Values of density, lattice parameter a, band gap and formation energy were computed with SCAN in VASP 6.6.1 for 16 crystals with the zinc-blende structure. They are listed below.

| crystal | density (g/cm³) | a (Å) | band gap (eV) | formation energy (eV/atom) |
|---|---|---|---|---|
| MgS | 2.1 | 5.6419 | 4.2 | -1.670 |
| AlN | 3.3 | 4.3639 | 3.9 | -1.688 |
| MgSe | 3.3 | 5.9259 | 3.3 | -1.442 |
| InI | 3.3 | 7.8428 | 2.3 | -0.443 |
| AlSb | 4.2 | 6.1731 | 1.4 | -0.211 |
| CdSe | 5.5 | 6.1166 | 0.9 | -0.694 |
| SiGe | 3.9 | 5.5467 | 0.8 | 0.033 |
| MnN | 6.1 | 4.2253 | 0.3 | -0.279 |
| NiN | 6.2 | 4.2806 | 0.0 | 0.356 |
| SnSb | 5.1 | 6.7954 | 0.0 | 0.251 |
| InAs | 5.6 | 6.0890 | 0.0 | -0.327 |
| CoN | 6.5 | 4.2149 | 0.0 | 0.081 |
| ZnN | 5.7 | 4.5248 | 0.0 | 0.505 |
| HgTe | 8.0 | 6.4898 | 0.0 | -0.168 |
| YSe | 4.3 | 6.3644 | 0.0 | -1.569 |
| InBi | 7.1 | 6.7306 | 0.0 | -0.086 |

With 0.505 eV/atom, ZnN has the highest formation energy in the table, while AlN has the lowest, -1.688 eV/atom. There is a tendency for the band gap to be smaller in crystals whose formation energy is higher. One exception is AlSb. Its formation energy is higher than that of YSe (-0.211 eV/atom against -1.569 eV/atom), but its band gap, 1.4 eV, is larger than that of YSe, 0.0 eV. SiGe and InAs form another exception. Although SiGe has a higher formation energy than InAs (0.033 eV/atom and -0.327 eV/atom), the band gap of SiGe (0.8 eV) is larger than that of InAs (0.0 eV).